# Worked example: densities of states near the Fermi level of crystals of space group Immm that contain carbon

We start from a table of 9 crystals of space group Immm that contain carbon. The columns give the densities of states near the Fermi level, which were obtained from LDA calculations run in VASP. The mean atomic mass listed here follows from the formula and does not depend on the calculations.

| crystal | mean atomic mass (u) | DOS within 0.2 eV of the Fermi level (states/eV per atom) |
|---|---|---|
| ZrHf2C3 | 81 | 0.14 |
| Ta2VC3 | 75 | 0.42 |
| TaNb2CN2 | 68 | 0.42 |
| TaNb2C3 | 67 | 0.33 |
| Ti2TaC3 | 52 | 0.27 |
| HfTi2C3 | 52 | 0.15 |
| ZrTi2C3 | 37 | 0.15 |
| Ti2VC3 | 30 | 0.33 |
| Sc3CoC4 | 30 | 0.39 |

In this set of crystals, knowing the density of states near the Fermi level tells us little about the mean atomic mass.